# Data set of crystals of space group Im-3 that contain oxygen: maximum atomic spin moment and lattice parameter a

The maximum atomic spin moment and lattice parameter a listed here for 11 crystals of space group Im-3 that contain oxygen are calculated values. We obtained them with PBE+U in VASP 6.6.1. The column with the mean atomic mass was not calculated. It is simply worked out from the chemical formula.

| crystal | mean atomic mass (u) | max. spin moment of an atom (μB) | a (Å) |
|---|---|---|---|
| KMn3Cr4O12 | 30.2 | 3.94 | 7.47 |
| CaV3Rh4O12 | 39.8 | 1.93 | 7.60 |
| LiCr7O12 | 28.1 | 3.04 | 7.42 |
| LiMn3Cr4O12 | 28.6 | 3.94 | 7.41 |
| V4Mn3TlO12 | 38.2 | 4.45 | 7.56 |
| YMn4Pd3O12 | 41.0 | 3.75 | 7.53 |
| NaMn3Cr4O12 | 29.4 | 3.94 | 7.43 |
| LaMn4Co3O12 | 36.4 | 3.76 | 7.50 |
| SrCr4Ni3O12 | 33.2 | 2.24 | 7.41 |
| NaMn3Ru4O12 | 39.2 | 4.19 | 7.56 |
| CaMn4Cr3O12 | 30.4 | 3.83 | 7.50 |

As a rule, the lattice parameter a is larger where the mean atomic mass is higher. This is a tendency, not a strict law. SrCr4Ni3O12 and NaMn3Cr4O12 are an example where the tendency fails: the mean atomic mass of SrCr4Ni3O12 is higher (33.2 u against 29.4 u), and still its lattice parameter a, 7.41 Å, is smaller than the 7.43 Å found for NaMn3Cr4O12. Moving one element down a group of the periodic table while keeping the rest fixed gives LiMn3Cr4O12 7.41 Å, NaMn3Cr4O12 7.43 Å, KMn3Cr4O12 7.47 Å. The lattice parameter a grows at every step. The mean lattice parameter a is 7.44 Å among the 6 crystals that contain chromium and 7.55 Å among the others.